### Results for tin-doped crystals: substitution energy, change in volume per atom, distance to the site's neighbours and gap between filled and empty levels

The table lists the substitution energy, change in volume per atom, distance to the site's neighbours and gap between filled and empty levels of 12 tin-doped crystals, calculated with HSE06 in the unnamed plane-wave code.

```
crystal    crystal structure                      defect  substitution energy (eV)  change in volume (%)  mean distance to neighbours (Å)  gap between filled and empty levels (eV)
SrAgBiSe3             P2_1/m  Sn-doped, cell of 24 atoms                      0.50                 -0.73                           2.8931                                      0.28
ZnGeSb2                I-42d  Sn-doped, cell of 32 atoms                      0.82                  0.00                           2.6435                                      0.00
GeSe2                  I-42d  Sn-doped, cell of 48 atoms                      1.22                  0.16                           2.8290                                      1.88
CdS                 wurtzite  Sn-doped, cell of 48 atoms                      1.63                  1.23                           2.7593                                      1.24
MgGeN2                Pna2_1  Sn-doped, cell of 32 atoms                      1.32                  2.22                           2.0332                                      3.84
SiC                      R3m  Sn-doped, cell of 40 atoms                      3.29                  2.40                           2.0671                                      2.68
TiFe4Si3              P4/mmm  Sn-doped, cell of 32 atoms                      3.21                  2.75                           2.4562                                      1.10
ZnTe                wurtzite  Sn-doped, cell of 36 atoms                      1.94                  2.76                           3.0216                                      1.14
SiN2                    Pa-3  Sn-doped, cell of 48 atoms                      5.13                  2.92                           2.0642                                      6.33
ZnSiN2                Pna2_1  Sn-doped, cell of 32 atoms                      4.29                  3.54                           2.0061                                      4.28
ZnS              zinc blende  Sn-doped, cell of 32 atoms                      2.64                  3.56                           2.7219                                      1.89
SiO2                  P3_221  Sn-doped, cell of 27 atoms                      5.03                  4.37                           1.9118                                      6.16
```

Most crystals with a larger change in volume per atom also show a higher substitution energy, although the pattern is not strict. Sn-doped ZnTe has a larger change in volume per atom than Sn-doped SiC (2.76 % against 2.40 %), yet its substitution energy is lower: 1.94 eV against 3.29 eV. The substitution energy ranges from 0.50 eV for Sn-doped SrAgBiSe3 to 5.13 eV for Sn-doped SiN2. The mean substitution energy is 4.19 eV among the 5 crystals that contain silicon and 1.44 eV among the others. The energies listed are for neutral defects, where atoms are exchanged with the pure elements.